**Table of densities of states near the Fermi level for crystals of space group I4_1/amd**

This table holds densities of states near the Fermi level for 9 crystals of space group I4_1/amd. The values come from PW91 calculations in SIESTA. Crystal structures come from a prior relaxation with PBEsol. The mean atomic mass is not a calculated result but follows from the formula.

<table>
<tr><th>crystal</th><th>mean atomic mass (u)</th><th>DOS within 0.2 eV of the Fermi level (states/eV per atom)</th></tr>
<tr><td>W2N</td><td>127.2</td><td>0.563</td></tr>
<tr><td>Ta2N</td><td>125.3</td><td>0.391</td></tr>
<tr><td>ZrTaC2</td><td>74.0</td><td>0.273</td></tr>
<tr><td>ZrHfC2</td><td>73.4</td><td>0.140</td></tr>
<tr><td>Mo2N</td><td>68.6</td><td>0.681</td></tr>
<tr><td>MoB</td><td>53.4</td><td>0.334</td></tr>
<tr><td>ZrTiC2</td><td>40.8</td><td>0.148</td></tr>
<tr><td>V2N</td><td>38.6</td><td>0.881</td></tr>
<tr><td>Ti2N</td><td>36.6</td><td>0.417</td></tr>
</table>

Knowing the mean atomic mass of a crystal in this table says little about its density of states near the Fermi level. V2N has the highest density of states near the Fermi level in the table (0.881 states/eV per atom), and ZrHfC2 has the lowest (0.140 states/eV per atom). Averaged over the 5 crystals that contain nitrogen, the density of states near the Fermi level is 0.587 states/eV per atom. The remaining crystals average 0.224 states/eV per atom.